### Crystals that contain nitrogen: calculated minimum optical phonon frequency, maximum zone-centre phonon frequency without LO shift, longitudinal speed of sound and minimum direct gap

The values in the table were obtained from rev-vdW-DF2 calculations in VASP 6.6.1 and cover the minimum optical phonon frequency, maximum zone-centre phonon frequency without LO shift, longitudinal speed of sound and minimum direct gap of 8 crystals that contain nitrogen.

| crystal | structure | min. optical phonon at Γ (cm⁻¹) | max. phonon at Γ, no LO shift (cm⁻¹) | longitudinal speed of sound (km/s) | minimum direct gap (eV) |
|---|---|---|---|---|---|
| AlBAsN | Amm2 | 195 | 1307.31 | 6.36 | 2.21 |
| GaBAsN | Amm2 | 153 | 1341.19 | 5.54 | 1.47 |
| Li2C2SN2O | Pm | 81 | 2241.91 | 4.76 | 4.36 |
| AlBAsN | R3m | 154 | 842.66 | 8.26 | 0.63 |
| InBAsN | Amm2 | 121 | 1372.46 | 4.60 | 0.76 |
| B3AsN2 | Cm | 238 | 1166.08 | 8.38 | 1.37 |
| Cu2C2SN2O | Pm | 22 | 2200.39 | 2.62 | 2.17 |
| B3PN2 | Cm | 301 | 1186.42 | 10.73 | 1.69 |

The longitudinal speed of sound ranged from 2.62 km/s for Cu2C2SN2O to 10.73 km/s for B3PN2, so these two crystals had the lowest and the highest longitudinal speed of sound in the set. Crystals with a higher longitudinal speed of sound mostly had a higher minimum optical phonon frequency as well. The tendency did not hold for Li2C2SN2O and InBAsN. Although the longitudinal speed of sound of Li2C2SN2O was higher (4.76 km/s, compared with 4.60 km/s), its minimum optical phonon frequency came out lower (81 cm⁻¹, compared with 121 cm⁻¹). For AlBAsN (Amm2) 6.36 km/s, GaBAsN 5.54 km/s, InBAsN 4.60 km/s, which differed only in one element taken from further down the same group, the longitudinal speed of sound fell at each step.